Comparing mean nearest-neighbour distance and in-plane Young's modulus across sheets that contain sulfur

Here we have calculated the mean nearest-neighbour distance and in-plane Young's modulus for 14 sheets that contain sulfur, using PBEsol as the method and VASP as the program, and collected the results in a table.

| crystal | mean nearest-neighbour distance (Å) | in-plane Young's modulus (N/m) |
|---|---|---|
| Sc2Ge2S5 | 2.5727 | 152.89 |
| W2MoS6 | 2.3965 | 143.20 |
| W2SeS3 | 2.4176 | 142.16 |
| Mo2SeS3 | 2.4091 | 128.63 |
| Mo2Se3S | 2.4527 | 118.41 |
| GeSb2S4 | 2.6317 | 95.74 |
| TiS2 | 2.4024 | 80.64 |
| ZrS2 | 2.5495 | 75.46 |
| HfSeS | 2.5682 | 75.44 |
| ZrHf2Se3S3 | 2.5671 | 72.84 |
| GeSnSe2S2 | 2.4967 | 70.14 |
| Ga2TeS | 2.4612 | 66.15 |
| Al6Te3SeS2 | 2.4514 | 64.81 |
| SiSnCS | 2.0068 | 64.56 |

Knowing the in-plane Young's modulus of a crystal in this table does not tell us much about its mean nearest-neighbour distance, since the two show no clear relation here.